## Table of formation energy and maximum atomic spin moment for crystals that contain ruthenium

The table below lists 14 crystals that contain ruthenium with their formation energy and maximum atomic spin moment, all calculated with PBE+U in VASP.

```
crystal                formation energy (eV/atom)  max. spin moment of an atom (μB)
Ba2VRuO6 (Fmmm)                             -2.54                               1.1
KFeRuF6 (Imma)                              -2.41                               3.8
Sr3Mn2RuO9 (P6_3/mmc)                       -2.39                               3.4
TaMn2RuO8 (Imm2)                            -2.19                               3.9
Cd2FeRuO6 (Cmcm)                            -1.27                               4.2
Gd2Ga3Ru (P6_3/mmc)                         -0.59                               7.0
GdAl3Ru (Pm-3m)                             -0.55                               6.9
Gd5Al2Ru3 (I2_13)                           -0.41                               7.0
Eu2Mn2RuGe5 (Ibam)                          -0.33                               6.7
EuRu4Sb12 (Im-3)                            -0.30                               6.7
Eu2Ga10RuOs2 (P4/mbm)                       -0.29                               6.7
Gd4MgRu (F-43m)                             -0.19                               7.1
Eu2AlRu2 (Cmce)                             -0.08                               6.7
LaGd2Ru8C6 (Fmmm)                           -0.04                               6.9
```

For the maximum atomic spin moment, the two extremes are Gd4MgRu, at 7.1 μB, and Ba2VRuO6, at 1.1 μB. Crystals with a higher formation energy mostly have a larger maximum atomic spin moment as well, although this is a tendency rather than a strict rule. An exception appears with Eu2Ga10RuOs2 and Gd2Ga3Ru. The maximum atomic spin moment of Eu2Ga10RuOs2 is smaller (6.7 μB, against 7.0 μB for Gd2Ga3Ru), even though Eu2Ga10RuOs2 has the higher formation energy (-0.29 eV/atom, against -0.59 eV/atom). If we separate out the 4 crystals that contain oxygen, their maximum atomic spin moment averages 3.1 μB. For the rest, the average is 6.5 μB.

It is worth remembering that not all crystals considered here are known to be makeable. Calculations of this kind cannot settle that, and some exist only on paper.